# On the band gaps of crystals of 5 elements

For 6 crystals of 5 elements, the table gives the band gaps. The values come from calculations with G0W0@PBE, carried out in VASP 6.6.1. The structures used here come from an earlier relaxation with PBE. The formula alone fixes the mean atomic mass listed in the table.

\begin{tabular}{lrr}
\hline
crystal & mean atomic mass (u) & band gap (eV) \\
\hline
MgZnSiGeO6 (R3) & 28.6 & 5.52 \\
KSrCO3F (P-6m2) & 29.4 & 6.68 \\
LaYAlGaO6 (R3) & 42.1 & 6.38 \\
KPbCO3F (P-6m2) & 46.5 & 5.21 \\
Al2GaInAsP3 (Cm) & 50.8 & 1.78 \\
BaSrMgWO6 (F-43m) & 52.9 & 4.39 \\
\hline
\end{tabular}

The band gap and the mean atomic mass broadly run in opposite directions. The tendency does not hold for KSrCO3F and MgZnSiGeO6. Although the band gap is larger for KSrCO3F, at 6.68 eV compared with 5.52 eV, its mean atomic mass of 29.4 u is higher than the 28.6 u of MgZnSiGeO6. At 6.68 eV, the band gap of KSrCO3F is the largest in the table. At the other end stands Al2GaInAsP3, with 1.78 eV.